Results for crystals of three elements: refractive index, onset of strong absorption, effective electron mass and band gap

Below, the refractive index, onset of strong absorption, effective electron mass and band gap are listed for 8 crystals of three elements. These values were obtained from calculations with PBEsol in VASP 6.6.1. Band gaps calculated with PBEsol are usually smaller than measured ones.

<table>
<tr><th>crystal</th><th>structure</th><th>long-wavelength refractive index</th><th>onset of absorption above 10 per μm (eV)</th><th>electron mass (mₑ)</th><th>band gap (eV)</th></tr>
<tr><td>Nb2MoO8</td><td>Cmm2</td><td>2.5</td><td>2.661</td><td>1.2</td><td>1.294</td></tr>
<tr><td>KNbO3</td><td>R3m</td><td>2.4</td><td>3.097</td><td>0.7</td><td>2.128</td></tr>
<tr><td>LaSO</td><td>Cmce</td><td>2.5</td><td>3.212</td><td>0.6</td><td>1.374</td></tr>
<tr><td>Sc3Ga5N8</td><td>I-4m2</td><td>2.6</td><td>3.503</td><td>0.3</td><td>2.103</td></tr>
<tr><td>Al6AsN5</td><td>P31m</td><td>2.4</td><td>3.799</td><td>0.3</td><td>2.743</td></tr>
<tr><td>LaAlO3</td><td>cubic perovskite</td><td>2.2</td><td>4.670</td><td>0.5</td><td>3.426</td></tr>
<tr><td>KHS</td><td>Pmc2_1</td><td>1.5</td><td>5.016</td><td>0.5</td><td>3.038</td></tr>
<tr><td>SrSiO3</td><td>cubic perovskite</td><td>2.0</td><td>6.623</td><td>0.3</td><td>2.869</td></tr>
</table>

The onset of strong absorption is highest for SrSiO3 (6.623 eV) and lowest for Nb2MoO8 (2.661 eV). The band gap and the onset of strong absorption broadly rise together: the crystals with a larger band gap mostly have a higher onset of strong absorption. This does not hold for LaAlO3 and SrSiO3. The band gap of LaAlO3 is larger (3.426 eV against 2.869 eV), but its onset of strong absorption is lower, at 4.670 eV against 6.623 eV.